### Band gap and electron affinity for a set of films that contain gallium

Below are calculated values of the band gap and electron affinity for 13 films that contain gallium. The method is PBEsol, and the program is VASP 6.6.1.

| crystal | crystal structure | film | band gap (eV) | electron affinity (eV) |
|---|---|---|---|---|
| GaIn2As3(11-20) | P3m1 | 6.3 Å | 0.3 | 4.640 |
| Ga3Sb2P(10-10) | – | 11 Å, P at the surface | 0.4 | 4.556 |
| Al2Ga3P4N(11-20) | R3m | 5.6 Å | 0.5 | 4.911 |
| GaAgBrN(11-20) | R3m | 8.3 Å | 0.8 | 5.459 |
| Ga5Sb4As(010) | Cm | 4.3 Å | 1.0 | 3.903 |
| GaInSb2(11-20) | R3m | 4.5 Å | 1.0 | 3.850 |
| GaIn3N4(010) | Cm | 3.4 Å | 1.2 | 4.213 |
| GaN(110) | zinc blende | 4.8 Å | 1.3 | 4.330 |
| Al3Ga2As3P2(100) | Imm2 | 4.0 Å | 1.7 | 3.712 |
| GaIn3P4(11-20) | R3m | 4.1 Å | 1.7 | 3.713 |
| Al3Ga2P5(010) | Cm | 3.9 Å | 2.0 | 3.853 |
| AlGa5N6(10-10) | P31m | 14.3 Å | 2.1 | 3.892 |
| AlGaPN(010) | Cm | 3.5 Å | 2.6 | 3.158 |

The electron affinity ranges from 3.158 eV for AlGaPN(010) to 5.459 eV for GaAgBrN(11-20). The table shows an inverse link. A larger band gap mostly comes with a smaller electron affinity. GaN(110) does not fit the pattern when set beside GaInSb2(11-20). Its band gap is larger (1.3 eV against 1.0 eV). Its electron affinity is larger (4.330 eV against 3.850 eV).